**Maximum atomic spin moment, mean nearest-neighbour distance and formation energy computed for crystals that contain iron**

Table 1 gives calculated values of maximum atomic spin moment, mean nearest-neighbour distance and formation energy for 6 crystals that contain iron. The calculations used PBE and were run in GPAW.

| crystal | structure | max. spin moment of an atom (μB) | mean nearest-neighbour distance (Å) | formation energy (eV/atom) |
|---|---|---|---|---|
| Al3Fe3S4O4 | R3m | 3.08 | 2.0467 | -1.1363 |
| HfTaFe4 | P6_3mc | 1.69 | 2.5677 | -0.2530 |
| Fe5Pd3Pt2 | R-3m | 3.07 | 2.5800 | -0.0017 |
| FePt | R-3m | 2.89 | 2.6973 | -0.1133 |
| MnFe2Pd9 | P4/mmm | 3.83 | 2.7367 | -0.1466 |
| ScFeTe3 | cubic perovskite | 2.13 | 2.7704 | 0.1280 |

The data show a tendency for the mean nearest-neighbour distance and the formation energy to move together. A crystal with a larger mean nearest-neighbour distance mostly has a higher formation energy. The trend does not hold for MnFe2Pd9 relative to Fe5Pd3Pt2. The mean nearest-neighbour distance is larger for MnFe2Pd9 (2.7367 Å) than for Fe5Pd3Pt2 (2.5800 Å). The formation energy of MnFe2Pd9 (-0.1466 eV/atom) is nonetheless lower than that of Fe5Pd3Pt2 (-0.0017 eV/atom). Of the crystals listed, ScFeTe3 has the largest mean nearest-neighbour distance, at 2.7704 Å. The smallest mean nearest-neighbour distance belongs to Al3Fe3S4O4, at 2.0467 Å.